**Crystals of three elements: calculated bulk modulus and longitudinal speed of sound**

The bulk modulus and longitudinal speed of sound in this table belong to 8 crystals of three elements and result from calculations with SevenNet-0 in SevenNet.

```
crystal   structure  bulk modulus (GPa)  longitudinal speed of sound (km/s)
Cr5Ni4Pt     P4/mmm              244.00                                5.92
NbPt6Mo       P-6m2              241.03                                4.15
GeSnO4         Cmmm              196.61                                7.18
Ti2GaCo3   P6_3/mmc              187.07                                5.76
FeNi2Pt        P2/m              173.18                                4.49
CdSnO3          R-3              132.74                                5.21
GaBi3O6          R3               79.47                                3.43
Ti2SN2       Cmc2_1               19.83                                3.75
```

You can see a tendency for the longitudinal speed of sound to be higher where the bulk modulus is higher. NbPt6Mo does not fit this tendency: its bulk modulus is higher than that of Ti2GaCo3 (241.03 GPa against 187.07 GPa), yet its longitudinal speed of sound is lower, 4.15 km/s against 5.76 km/s. Compare Cr5Ni4Pt with NbPt6Mo. Their bulk moduli almost match, at 244.00 GPa and 241.03 GPa, while their longitudinal speeds of sound differ clearly, at 5.92 km/s and 4.15 km/s.